**The mean nearest-neighbour distance and surface energy of films with (100) faces compared**

In the table that follows, each of 8 films with (100) faces is listed with its mean nearest-neighbour distance and surface energy, as calculated in UPET with PET-OMat-S.

```
crystal          crystal structure    film  mean nearest-neighbour distance (Å)  surface energy (J/m²)
NiSi(100)                     Pmmn   7.4 Å                                2.312                  1.618
CoNiB2(100)                 P2_1/m  11.1 Å                                1.920                  2.395
LaTiSi2(100)                Pmn2_1   9.3 Å                                2.604                  1.001
Nb7Ru(100)                  I4/mmm   9.1 Å                                2.745                  2.189
TiO2(100)                     Pbcn   9.1 Å                                1.845                  1.088
Al2GaSbAs2(100)              I-4m2   6.3 Å                                2.519                  0.601
TaVO4(100)                    Cmmm  13.1 Å                                1.932                  1.349
TiCrO4(100)                   Cmmm   9.6 Å                                1.891                  0.750
```

Of all the crystals in the table, CoNiB2(100) has the highest surface energy, 2.395 J/m², and Al2GaSbAs2(100) the lowest, 0.601 J/m². The surface energy does not follow the mean nearest-neighbour distance in any obvious way here. Although the mean nearest-neighbour distance of CoNiB2(100) (1.920 Å) is close to that of TaVO4(100) (1.932 Å), the two crystals differ clearly in surface energy, with 2.395 J/m² and 1.349 J/m². For the 3 crystals that contain titanium, the surface energy averages 0.946 J/m², whereas the remaining crystals have a mean of 1.630 J/m².